Calculated distance to the site's neighbours and change in volume per atom of point defects in crystals that contain hafnium

Here we compare 16 point defects in crystals that contain hafnium in terms of their distance to the site's neighbours and change in volume per atom. The values were computed with PET-OMat-S, using UPET.

| crystal | crystal structure | defect | mean distance to neighbours (Å) | change in volume (%) |
|---|---|---|---|---|
| Sr2HfRuO6 | I4/m | 8.33% Cl | 2.39 | 5.4 |
| HfTi3N2 | Amm2 | 8.33% Sn | 2.43 | 2.9 |
| HfCoNiSi2 | I-4m2 | 11.1% Au | 2.42 | 1.5 |
| HfMoN2 | P-6m2 | 12.5% C | 2.21 | 0.6 |
| HfTiSi2 | P2_1/m | 25% Sc, −0.8% biaxial strain in the (001) plane | 2.71 | 0.4 |
| HfTiSi2Ge2 | F222 | 25% Sc | 2.82 | 0.2 |
| Hf2Ti2NbN5 | R3m | 16.7% Zr | 2.26 | 0.2 |
| Hf4C3N | R-3m | 6.25% Zr, −0.5% biaxial strain in the (0001) plane | 2.34 | 0.2 |
| Zr3HfIn6Au6 | I-42m | 16.7% Sn | 3.11 | 0.1 |
| ZrHf4N5 | Immm | 20% O | 2.31 | 0.1 |
| HfC | rock salt | Sc-doped, cell of 32 atoms | 2.35 | 0.0 |
| HfNiSn | half-Heusler | Sb-doped, cell of 24 atoms | 2.63 | -0.1 |
| Hf3W3C5 | Cm | 11.1% Ta | 2.22 | -0.5 |
| Hf3N2 | R-3m | W-doped, cell of 35 atoms | 2.28 | -1.2 |
| ZrHfMo4 | F-43m | V-doped, cell of 24 atoms | 3.15 | -1.3 |
| Li6Hf2O7 | C2/c | Ti-doped, cell of 30 atoms | 2.02 | -2.8 |

The change in volume per atom spans a range from -2.8 % for Ti-doped Li6Hf2O7 to 5.4 % for Sr2HfRuO6 with 8.33% Cl. Knowing the distance to the site's neighbours of a crystal here tells us little about its change in volume per atom, since the two do not appear to be related in any clear way.